For 12 crystals of space group R3, the band gap, volume per atom and density were calculated with SCAN using VASP, and the results are collected in the table below.

| crystal | band gap (eV) | volume per atom (Å³) | density (g/cm³) |
|---|---|---|---|
| YAl3O6 | 5.883 | 9.54 | 4.63 |
| LuAl3O6 | 5.867 | 9.45 | 6.18 |
| Sc2AlInO6 | 4.544 | 11.01 | 4.94 |
| Li2TaNbO6 | 4.408 | 11.16 | 5.71 |
| NaLiTaNbO6 | 3.716 | 11.37 | 5.84 |
| ScAlBi2O6 | 3.280 | 12.29 | 7.91 |
| LiTaNbAgO6 | 2.493 | 11.62 | 6.93 |
| Na2BiSbO6 | 2.069 | 13.49 | 5.82 |
| Si13C | 0.932 | 18.22 | 2.46 |
| Co4Si3Ge | 0.000 | 10.75 | 7.58 |
| Si7Ge | 0.000 | 18.48 | 3.02 |
| Si7Sn | 0.000 | 19.58 | 3.34 |

At the top of the range for volume per atom is Si7Sn, with 19.58 Å³. At the bottom is LuAl3O6, with 9.45 Å³. On the whole, the band gap is smaller where the volume per atom is larger.

The trend does not hold everywhere. Compare ScAlBi2O6 and Co4Si3Ge, with a volume per atom of 12.29 Å³ and 10.75 Å³ respectively. Although ScAlBi2O6 has the larger volume per atom, its band gap of 3.280 eV is larger than the 0.000 eV found for Co4Si3Ge. Of the crystals in the table, 8 contain oxygen. Their mean volume per atom is 11.24 Å³, whereas that of the rest is 16.76 Å³.